# Calculated net spin moment per atom, density of states near the Fermi level and degree of spin polarisation near the Fermi level for crystals of space group P4/mmm that contain palladium

We ran r2SCAN calculations in Quantum ESPRESSO for 6 crystals of space group P4/mmm that contain palladium. The table shows the resulting net spin moment per atom, density of states near the Fermi level and degree of spin polarisation near the Fermi level. The crystal structures were relaxed beforehand with PBE.

| crystal | net moment per atom (μB) | DOS within 0.2 eV of the Fermi level (states/eV per atom) | degree of spin polarisation (%) |
|---|---|---|---|
| Cu6PdRuN2 | 0.198 | 0.389 | 72 |
| CoNi2Pd | 0.929 | 0.927 | 63 |
| MnFePd2 | 2.063 | 0.533 | 58 |
| Fe2CoPd | 2.081 | 0.381 | 41 |
| NiPd | 0.593 | 1.408 | 82 |
| Mn6PdRuN2 | 2.311 | 0.733 | 20 |

A higher degree of spin polarisation near the Fermi level mostly goes with a smaller net spin moment per atom here. NiPd and Cu6PdRuN2 go against this tendency. NiPd has the higher degree of spin polarisation near the Fermi level (82 % against 72 %), but its net spin moment per atom is larger (0.593 μB against 0.198 μB). The net spin moment per atom ranges from 0.198 μB for Cu6PdRuN2 to 2.311 μB for Mn6PdRuN2.